Calculated values (PBEsol, VASP) of the formation energy and effective electron mass are tabulated for 19 crystals of space group Cm.

\begin{tabular}{lrr}
\hline
crystal & formation energy (eV/atom) & electron mass (mₑ) \\
\hline
ZrSnPb2O6 & -2.0402 & 0.342 \\
Mg8TeSeS6 & -1.2930 & 0.236 \\
Ga3AlAs4 & -0.3323 & 0.047 \\
ZrHfTi2O8 & -3.3536 & 0.833 \\
AlGa2In2AsP4 & -0.3240 & 0.088 \\
Y2SiSnO7 & -2.9194 & 0.510 \\
Al5In3Sb8 & -0.0892 & 0.053 \\
Al6Sb5As & -0.1480 & 0.129 \\
ZrSnPb2S6 & -0.6769 & 0.796 \\
Al4InSb2As3 & -0.2408 & 0.077 \\
ScAl3B2N6 & -1.0377 & 1.905 \\
HfTiPb2N4 & -0.7347 & 0.445 \\
Si9Ge2Sn & 0.0497 & 0.262 \\
GaB2PN2 & -0.3982 & 0.673 \\
AlIn2B3N6 & -0.5395 & 0.309 \\
GaB4P5 & -0.3099 & 0.301 \\
Cd5PbTeS5 & -0.4974 & 0.383 \\
YAl3P3N & -0.8658 & 0.468 \\
HfSi2SnO8 & -2.6188 & 0.396 \\
\hline
\end{tabular}

The formation energy of Si9Ge2Sn, 0.0497 eV/atom, is the highest formation energy in the table. At the other end stands ZrHfTi2O8 with -3.3536 eV/atom. A higher formation energy tends to go with a smaller effective electron mass, though not in every case. GaB2PN2 and Mg8TeSeS6 run against this. GaB2PN2 has the higher formation energy (-0.3982 eV/atom against -1.2930 eV/atom), but its effective electron mass, 0.673 mₑ, is larger than the 0.236 mₑ of Mg8TeSeS6. Split by whether they contain oxygen, the crystals give mean formation energies of -2.7330 eV/atom (4 crystals) and -0.4958 eV/atom (the rest).